## Point defects in crystals that contain rhodium: density of states near the Fermi level and distance to the site's neighbours

For 10 point defects in crystals that contain rhodium we have calculated the density of states near the Fermi level and distance to the site's neighbours with PBEsol, using GPAW, and the results are collected in the following table.

```
crystal      crystal structure                      defect  DOS within 0.4 eV of the Fermi level (states/eV per atom)  mean distance to neighbours (Å)
Al5Rh2Ru3                 C2/m                      20% Sn                                                        0.3                             2.63
Li2GaRh                  F-43m  Ir-doped, cell of 32 atoms                                                        0.3                             2.58
Al2RhRu                 P4/mmm                    12.5% Au                                                        0.3                             2.66
LaRhSi3                   I4mm                      20% Pd                                                        0.3                             2.43
AlRh                 CsCl type                      25% Pt                                                        0.4                             2.60
Ti2Al2RhRu3             P4/mmm  Mn-doped, cell of 32 atoms                                                        0.5                             2.79
AlRh3                 P6_3/mmc  Ga-doped, cell of 24 atoms                                                        1.0                             2.69
Rh3Ru7                   P-6m2                    11.1% Pt                                                        1.0                             2.71
Zr2Rh                   I4/mcm  Au-doped, cell of 24 atoms                                                        1.2                             2.83
Ti2Rh                   I4/mcm                      25% Ag                                                        1.5                             2.69
```

We can see a general tendency here: where the distance to the site's neighbours is larger, the density of states near the Fermi level is mostly higher as well. Mn-doped Ti2Al2RhRu3 is one case that doesn't fit. Its distance to the site's neighbours of 2.79 Å is larger than the 2.69 Å of Ti2Rh with 25% Ag. Its density of states near the Fermi level of 0.5 states/eV per atom is lower than the 1.5 states/eV per atom of Ti2Rh with 25% Ag.